The table below lists the density of states near the Fermi level and work function of 11 films that contain germanium, calculated with RPBE in SIESTA. The calculations start from structures previously relaxed with PBEsol.

| crystal | crystal structure | film | DOS within 0.2 eV of the Fermi level (states/eV per atom) | work function (eV) |
|---|---|---|---|---|
| TiNbGe2(010) | Cmmm | 9.4 Å | 0.67 | 3.4 |
| TiSiGe(010) | Fdd2 | 10.8 Å | 0.66 | 3.6 |
| Ti2Si3Ge(100) | C2 | 4.2 Å | 0.59 | 4.0 |
| NiGe(001) | Pnma | 8.6 Å | 0.48 | 4.2 |
| WGe2(110) | I4/mmm | 4.7 Å | 0.91 | 4.3 |
| PdPtSiGe(001) | P2_1/m | 18.2 Å | 0.28 | 4.3 |
| CoAuSiGe(100) | Pmn2_1 | 7.1 Å | 0.52 | 4.4 |
| W3Si4Ge2(100) | C2/m | 17.9 Å | 0.27 | 4.4 |
| NiPtSiGe(100) | Pmn2_1 | 3.5 Å | 0.64 | 4.7 |
| PdIrGe(100) | P4/nmm | 3.8 Å | 0.84 | 4.7 |
| Si2GeC(010) | Cm | 5.1 Å | 0.39 | 4.8 |

Within this set, the work function does not follow the density of states near the Fermi level in any recognizable way. Values of the density of states near the Fermi level extend from 0.91 states/eV per atom in the case of WGe2(110) to 0.27 states/eV per atom in the case of W3Si4Ge2(100). A mean density of states near the Fermi level of 0.48 states/eV per atom is found for the 7 crystals that contain silicon, against 0.72 states/eV per atom for all others in the table.